### Surface energy and mean nearest-neighbour distance of films with (001) faces

For 18 films with (001) faces I calculated the surface energy and mean nearest-neighbour distance with SevenNet-0, using SevenNet. The results are in the table below.

```
crystal         crystal structure    film  surface energy (J/m²)  mean nearest-neighbour distance (Å)
BaSe(001)               rock salt  10.0 Å                    0.2                                 3.30
Mg2Ag(001)                 I4/mmm  10.1 Å                    0.5                                 2.87
NiPd(001)                    Pmmn  21.6 Å                    1.4                                 2.52
TiSi2(001)                   Cmcm   8.9 Å                    1.3                                 2.47
Ni(001)                       fcc   8.8 Å                    2.0                                 2.47
FeTe2(001)                   Pnnm   7.7 Å                    0.9                                 2.45
PtSi(001)                    Pnma  11.8 Å                    0.8                                 2.44
RuGe(001)                   P2_13   4.9 Å                    1.0                                 2.43
ZrN(001)                rock salt   9.1 Å                    1.0                                 2.20
HfTi4N5(001)                 Immm  22.9 Å                    2.5                                 2.10
HfO2(001)                  rutile   9.7 Å                    1.7                                 1.98
HfTiO4(001)                  P2_1  15.1 Å                    2.2                                 1.98
IrO2(001)                    Pa-3  12.2 Å                    1.0                                 1.96
BiAsO4(001)                I4_1/a  11.6 Å                    0.4                                 1.85
AlGaCu2O4(001)               Pnnm   5.8 Å                    0.9                                 1.85
TiO2(001)                  P2_1/c   7.5 Å                    0.6                                 1.84
MnO2(001)                  rutile   5.8 Å                    1.5                                 1.81
Al2Ge2O7(001)                C2/c  13.7 Å                    1.1                                 1.76
```

Of all entries, BaSe(001) has the largest mean nearest-neighbour distance, at 3.30 Å, and Al2Ge2O7(001) has the smallest, at 1.76 Å. I looked for a link between surface energy and mean nearest-neighbour distance here and did not find a clear one.